**Crystals of space group P3m1: net spin moments per atom**

The table gives net spin moments per atom for 11 crystals of space group P3m1, calculated with r2SCAN in VASP 6.6.1. Structures come from an earlier relaxation with PBE. Mean atomic masses come from the formulas, not from the calculations.

| crystal | net moment per atom (μB) | mean atomic mass (u) |
|---|---|---|
| NiCu2Ir | 0.27 | 94.5 |
| BaSrMnSnO6 | 0.30 | 49.5 |
| MnCd4S5 | 0.50 | 66.5 |
| VGe2Pb | 0.59 | 100.9 |
| ZnCoO2 | 0.75 | 39.1 |
| Co2AgRh | 1.08 | 82.2 |
| CoRh | 1.32 | 80.9 |
| GdYO3 | 1.40 | 58.8 |
| Fe2Co7Pt | 1.84 | 71.9 |
| Fe2Co7Pd | 1.85 | 63.1 |
| Fe2Co7Ni | 1.87 | 58.3 |

Across these crystals, net spin moment per atom and mean atomic mass appear unrelated. The net spin moment per atom falls at every step of Fe2Co7Ni 1.87 μB, Fe2Co7Pd 1.85 μB, Fe2Co7Pt 1.84 μB, where a single element is replaced by the next one down its group.